Worked example with crystals of space group I4/mcm that contain fluorine and their band gap and lattice parameter a

We calculated the band gap and lattice parameter a for 13 crystals of space group I4/mcm that contain fluorine and collected the results in the table below. The method was PBEsol, and the program was Quantum ESPRESSO.

```
crystal  band gap (eV)   a (Å)
CsAgF3             0.0  6.2745
KCrF3              0.0  5.8284
CrAgF3             0.0  5.6025
CaCuF4             0.8  5.3828
CaPdF4             1.0  5.5295
NaAuF4             2.1  5.6525
CaMnF4             2.4  5.3440
KIF4               2.9  6.3152
KBrF4              3.2  6.1820
K3SeO4F            4.1  7.2545
AlTlF4             4.1  5.0955
CsHF2              6.6  6.1111
LiHF2              7.9  4.8704
```

Looking down the lattice parameter a column, we found the largest value for K3SeO4F (7.2545 Å) and the smallest for LiHF2 (4.8704 Å). Sorting the crystals by lattice parameter a did not put the band gap in any clear order. Among the crystals, 4 contain potassium. Their mean lattice parameter a was 6.3950 Å, while the others had a mean lattice parameter a of 5.5403 Å.